**The volume per atom and band gap of crystals that contain lead**

The table below lists the volume per atom and band gap of 10 crystals that contain lead, all of which were calculated with r2SCAN+rVV10 in the unnamed plane-wave code.

```json
[
  {"crystal": "PbS", "structure": "rock salt", "volume per atom (Å³)": 26.2, "band gap (eV)": 0.59},
  {"crystal": "BaPbNCl", "structure": "Pmm2", "volume per atom (Å³)": 26.7, "band gap (eV)": 0.00},
  {"crystal": "Pb2SeS", "structure": "P4/mmm", "volume per atom (Å³)": 27.6, "band gap (eV)": 0.45},
  {"crystal": "SiGe2Pb3", "structure": "P3m1", "volume per atom (Å³)": 30.8, "band gap (eV)": 0.00},
  {"crystal": "BaPbPCl", "structure": "Pmm2", "volume per atom (Å³)": 31.4, "band gap (eV)": 0.00},
  {"crystal": "SnPb3Te4", "structure": "Pm-3m", "volume per atom (Å³)": 33.6, "band gap (eV)": 0.20},
  {"crystal": "PbTe", "structure": "rock salt", "volume per atom (Å³)": 34.2, "band gap (eV)": 1.02},
  {"crystal": "ThPbBr6", "structure": "P-31c", "volume per atom (Å³)": 35.8, "band gap (eV)": 3.52},
  {"crystal": "ThPbI2Br4", "structure": "Cc", "volume per atom (Å³)": 38.8, "band gap (eV)": 3.18},
  {"crystal": "ThPbI6", "structure": "P-31c", "volume per atom (Å³)": 44.4, "band gap (eV)": 2.64}
]
```

There is a tendency in the table for a larger volume per atom to go together with a larger band gap, even if not every crystal fits it. When BaPbPCl and PbS are compared, the tendency is reversed: BaPbPCl has the larger volume per atom, 31.4 Å³ against 26.2 Å³, yet its band gap is smaller, 0.00 eV against 0.59 eV. Likewise, when ThPbI6 is compared with ThPbBr6, the volume per atom is larger for ThPbI6 (44.4 Å³ rather than 35.8 Å³), and yet its band gap is smaller (2.64 eV rather than 3.52 eV). If the table is split into the 3 crystals that contain thorium and the others, the mean band gap is 3.11 eV for the first group and 0.32 eV for the second.